Degree of spin polarisation near the Fermi level, maximum atomic spin moment and volume per atom of crystals of space group P4/mmm: calculated values

The table lists the degree of spin polarisation near the Fermi level, maximum atomic spin moment and volume per atom of 10 crystals of space group P4/mmm, which I calculated with PBE in VASP.

| crystal | degree of spin polarisation (%) | max. spin moment of an atom (μB) | volume per atom (Å³) |
|---|---|---|---|
| FeCo7 | 70.23 | 2.55 | 11.0 |
| Fe2Co3Ni5 | 77.61 | 2.81 | 11.3 |
| CoCu5 | 47.93 | 1.65 | 11.8 |
| La2VMnO6 | 25.20 | 3.12 | 11.9 |
| K2LiFeH6 | 81.19 | 2.46 | 11.9 |
| TiCrPb2O6 | 100.00 | 1.96 | 12.1 |
| SrCaRu2O6 | 12.28 | 1.39 | 12.3 |
| SrRuNO2 | 17.96 | 0.44 | 12.5 |
| Ru6SiGe | 6.40 | 0.28 | 13.8 |
| NiPt2Ru | 24.83 | 0.39 | 14.0 |

The volume per atom ranges from 11.0 Å³ for FeCo7 to 14.0 Å³ for NiPt2Ru. As a tendency, the crystals whose maximum atomic spin moment is larger have a smaller volume per atom. This does not hold for La2VMnO6 and FeCo7. With 3.12 μB against 2.55 μB, La2VMnO6 has the larger maximum atomic spin moment, yet its volume per atom is larger: 11.9 Å³ against 11.0 Å³.